Below are 6 crystals of four elements with their effective electron mass and effective hole mass. Each value was computed in VASP 6.6.1 at the MS1 level. The crystal structures were relaxed beforehand with HSE06.

```
crystal      structure  electron mass (mₑ)  hole mass (mₑ)
BaZrAl2O6          R32               1.253            1.04
LaLu3Al4O12      Im-3m               0.478            0.76
BaTiAl2O6          R32               0.980            1.04
ZrSnPb2O6         Pmm2               0.353            1.02
BaHfAl2O6          R32               0.559            1.04
Cd2SiSnP4          I-4               0.141            0.34
```

Of all entries, BaZrAl2O6 shows the largest effective electron mass, 1.253 mₑ. At the other end is Cd2SiSnP4, with 0.141 mₑ. A larger effective electron mass usually goes with a larger effective hole mass in this table. LaLu3Al4O12 goes against this. Its effective electron mass is larger than that of ZrSnPb2O6 (0.478 mₑ against 0.353 mₑ). Yet its effective hole mass is smaller (0.76 mₑ against 1.02 mₑ). One element changes down a group: BaTiAl2O6 0.980 mₑ, BaZrAl2O6 1.253 mₑ, BaHfAl2O6 0.559 mₑ. The effective electron mass does not move in one direction throughout. Split the table by whether the crystals contain barium. The 3 that do have a mean effective electron mass of 0.931 mₑ. The others have 0.324 mₑ. Some of these crystals exist only on paper. Whether all of them can be made is not shown by calculations like these.